## Calculated band gaps for a set of crystals of space group Imm2 that contain oxygen

I calculated the band gaps of 8 crystals of space group Imm2 that contain oxygen with RPBE in SIESTA 5.4.2. The results are in the table. Structure relaxation was done earlier, with PBE. Unlike the other columns, the mean atomic mass follows directly from the formula.

| crystal | band gap (eV) | mean atomic mass (u) |
|---|---|---|
| BaSrZr2O6 | 3.464 | 50 |
| SrHfAl2O6 | 4.131 | 42 |
| BaHfAl2O6 | 3.938 | 47 |
| ScPb2BiO6 | 1.345 | 76 |
| ScPb2AsO6 | 2.497 | 63 |
| SrZrAl2O6 | 3.481 | 33 |
| HfAl2PbO6 | 3.071 | 54 |
| ScPb2SbO6 | 2.816 | 68 |

There is a tendency for the band gap to be smaller in crystals whose mean atomic mass is higher. Not every pair follows the tendency. SrHfAl2O6 has a higher mean atomic mass than SrZrAl2O6 (42 u against 33 u), yet its band gap of 4.131 eV is larger than the 3.481 eV of SrZrAl2O6. Along ScPb2AsO6 2.497 eV, ScPb2SbO6 2.816 eV, ScPb2BiO6 1.345 eV, where only one element moves down a group, the band gap does not change in one direction. For the 3 crystals that contain scandium, the band gap averages 2.219 eV. The remaining crystals average 3.617 eV. Of the crystals in the table, SrHfAl2O6 has the largest band gap, 4.131 eV, and ScPb2BiO6 the smallest band gap, 1.345 eV.